For 6 crystals of space group P-4m2 that contain hydrogen, the volume per atom and density were calculated with PBE, using the unnamed code, and are collected in the table below. The mean atomic mass is simply worked out from the formula, not obtained from the calculations.

\begin{tabular}{lrrr}
\hline
crystal & mean atomic mass (u) & volume per atom (Å³) & density (g/cm³) \\
\hline
Mo6H & 82.39 & 14.03 & 9.8 \\
Nb3Te2HC4 & 58.30 & 16.33 & 5.9 \\
InH2 & 38.95 & 14.94 & 4.3 \\
Sb2P3H & 56.24 & 24.84 & 3.8 \\
Sc2H3F3 & 18.74 & 15.89 & 2.0 \\
Na3H2 & 14.20 & 29.39 & 0.8 \\
\hline
\end{tabular}

As a tendency, a larger volume per atom goes with a lower density. A few crystals may depart from it. Not every pair follows the tendency. Nb3Te2HC4 has the larger volume per atom (16.33 Å³, compared with 14.94 Å³ for InH2), yet its density is higher (5.9 g/cm³, compared with 4.3 g/cm³). The higher density of Nb3Te2HC4 comes from its heavier atoms. On average they weigh 58.30 u, while those of InH2 weigh 38.95 u, and this more than makes up for the larger volume per atom of Nb3Te2HC4. The volume per atom ranges from 14.03 Å³ for Mo6H to 29.39 Å³ for Na3H2.